Calculated formation energy and minimum direct gap of crystals of space group R3m that contain sulfur

For 12 crystals of space group R3m that contain sulfur, the table gives the formation energy and minimum direct gap as calculated with PBEsol in Quantum ESPRESSO 7.5.

| crystal | formation energy (eV/atom) | minimum direct gap (eV) |
|---|---|---|
| ScCuSO | -1.78 | 1.087 |
| Mg5Zn3Se7S | -1.02 | 1.575 |
| MgZn2BeS4 | -0.99 | 2.641 |
| MgZn4SeS4 | -0.90 | 1.590 |
| MgGeSeS | -0.77 | 1.073 |
| Li3NbTe3S | -0.74 | 1.990 |
| Zn4Cd3Se3S4 | -0.66 | 0.663 |
| Cd2Pb3SeS4 | -0.53 | 0.553 |
| Zn2Pb3Se2S3 | -0.43 | 1.014 |
| Ga4CdAs4S | -0.37 | 0.365 |
| ZnHg2PbS4 | -0.33 | 0.458 |
| In4CdP4S | -0.29 | 0.441 |

A larger minimum direct gap is, for the most part, accompanied by a lower formation energy. Li3NbTe3S and ScCuSO go against this tendency: Li3NbTe3S has the larger minimum direct gap of the two (1.990 eV against 1.087 eV), yet its formation energy, -0.74 eV/atom, is higher than that of ScCuSO, -1.78 eV/atom.